Calculated ionisation energy and band gap for films with (110) faces

The following table gives ionisation energy and band gap for 14 films with (110) faces, as calculated by VASP at the PBE+D3(BJ) level. Structure relaxation was carried out with PBE prior to the calculations reported here.

```
crystal       crystal structure                    film  ionisation energy (eV)  band gap (eV)
Al3PN2(110)              Cmc2_1                  15.1 Å                   5.659          2.361
SrCa2F6(110)               Immm                  13.0 Å                   7.848          6.484
GaAs(110)           zinc blende                  18.3 Å                   4.883          0.617
Si4SO7(110)                   –  12 Å, S at the surface                   7.110          3.080
GaSb(110)           zinc blende                  11.0 Å                   4.502          0.429
AlCuTe2(110)              I-42d                   8.6 Å                   5.019          0.992
InAs(110)           zinc blende                   6.5 Å                   4.902          0.531
AlN(110)            zinc blende                   4.7 Å                   5.165          1.563
LaSO(110)                  Cmce                   5.4 Å                   4.100          2.140
NaAgO(110)         half-Heusler                   6.0 Å                   3.962          0.457
HgSe(110)           zinc blende                   6.6 Å                   5.343          0.664
SiO2(110)                rutile                  15.0 Å                   7.900          3.839
ZnGeP2(110)               I-42d                   3.9 Å                   5.704          1.321
InAgSe2(110)              I-42d                   8.8 Å                   5.615          1.032
```

The data show a general tendency for band gap to increase as ionisation energy increases. One exception: ionisation energy is 5.343 eV for HgSe(110) and 4.100 eV for LaSO(110), while band gap is 0.664 eV for HgSe(110) and 2.140 eV for LaSO(110), so the band gap of HgSe(110) is smaller despite its higher ionisation energy. Ionisation energy is almost equal for SrCa2F6(110) (7.848 eV) and SiO2(110) (7.900 eV), whereas band gap is 6.484 eV and 3.839 eV respectively. Band gap ranges from 0.429 eV for GaSb(110) to 6.484 eV for SrCa2F6(110).